**Calculated effective hole masses of crystals that contain sulfur**

For 7 crystals that contain sulfur, the table lists effective hole masses as calculated at the r2SCAN+D3(BJ) level in GPAW. I did not calculate the mean atomic mass. It follows from the chemical formula.

| crystal | structure | hole mass (mₑ) | mean atomic mass (u) |
|---|---|---|---|
| Ga8TeSe6S | Cm | 0.3 | 74.5 |
| Zr2HfSe3S3 | P3m1 | 0.3 | 77.1 |
| Ga2HgS4 | I-4 | 0.4 | 66.9 |
| GaInS3 | Cmc2_1 | 0.8 | 56.1 |
| W3MoS12 | P4 | 1.7 | 64.5 |
| W2Mo2Te5S3 | Pm | 1.8 | 107.8 |
| NbSeSBr2 | C2/m | 1.8 | 72.7 |

Among the 3 entries that contain gallium, the effective hole mass averages 0.5 mₑ. The remaining crystals average 1.4 mₑ. In this set, knowing the effective hole mass of a crystal tells little about its mean atomic mass.

These results say nothing about whether each crystal can actually be made. Some of them exist only on paper.